### Minimum direct gaps across a set of crystals that contain phosphorus

For 15 crystals that contain phosphorus, the minimum direct gaps were calculated with TASK using GPAW 26.7.0, and the results are collected in the following table. The crystal structures were not relaxed with the method used for the properties but, in a preceding step, with PBEsol. The column for the mean atomic mass requires no calculation, as its values are determined by the chemical formula alone.

```
crystal      structure  mean atomic mass (u)  minimum direct gap (eV)
AlBP2            P-4m2                 24.93                     1.29
GaAlP2             R3m                 39.66                     2.99
NiP2              C2/c                 40.21                     0.56
KZnP          P6_3/mmc                 45.15                     2.62
GaP        zinc blende                 50.35                     3.30
AlGaInP3          P3m1                 50.74                     2.18
AlInP2            P3m1                 50.94                     2.72
SrZn2P2          P-3m1                 56.07                     1.84
PdP2              C2/c                 56.12                     1.07
AlIn2P3           P3m1                 58.26                     2.52
ZrCoP     half-Heusler                 60.38                     2.47
GaInP2           P-4m2                 61.62                     2.13
GaIn2P3          I-4m2                 65.38                     1.99
In2AsP           I-42d                 83.88                     1.24
BaCd2P2          P-3m1                 84.82                     1.73
```

The two ends of the range in minimum direct gap are marked by GaP, with 3.30 eV, and by NiP2, with 0.56 eV. Within this set, the minimum direct gap of a crystal gives little indication of its mean atomic mass.